Table of calculated maximum atomic spin moment and gap between filled and empty levels for point defects in crystals that contain oxygen

The table below lists the maximum atomic spin moment and gap between filled and empty levels of 12 point defects in crystals that contain oxygen, calculated at the SCAN level with VASP. All calculations were carried out on structures that had been relaxed beforehand using PBE.

| crystal | crystal structure | defect | max. spin moment of an atom (μB) | gap between filled and empty levels (eV) |
|---|---|---|---|---|
| V2Mn2O7 | C2/m | O vacancy (2-fold site), cell of 32 atoms | 4.373 | 0.089 |
| Li6MoGeO8 | P2 | Mo-on-Li antisite (site 5 of 6), cell of 32 atoms | 1.126 | 0.790 |
| Sr2TiO4 | Fmmm | Ti vacancy, −2% biaxial strain in the (110) plane, cell of 34 atoms | 0.679 | 0.000 |
| Na2CuAgO4 | P-1 | N-doped, cell of 24 atoms | 0.657 | 0.942 |
| TiWBi2O8 | C2 | 6.25% N | 0.575 | 1.432 |
| GaInO3 | R-3 | In vacancy, cell of 39 atoms | 0.563 | 0.179 |
| Mg2GeO4 | P-3m1 | N-doped, cell of 28 atoms | 0.536 | 0.000 |
| SrTi2PbO6 | Pmm2 | Ti vacancy, cell of 29 atoms | 0.504 | 0.000 |
| Na2TaNbO6 | R-3 | Na-on-Nb antisite, cell of 40 atoms | 0.406 | 0.000 |
| Mg2PbS3O12 | P6_3/m | H interstitial, cell of 37 atoms | 0.377 | 3.496 |
| Al3GaO6 | R3 | 8.33% Sn | 0.361 | 0.127 |
| Mg2TiO4 | Imma | Mg-on-Ti antisite, cell of 28 atoms | 0.307 | 0.000 |

In this set of crystals, knowing the gap between filled and empty levels gives little indication of the maximum atomic spin moment.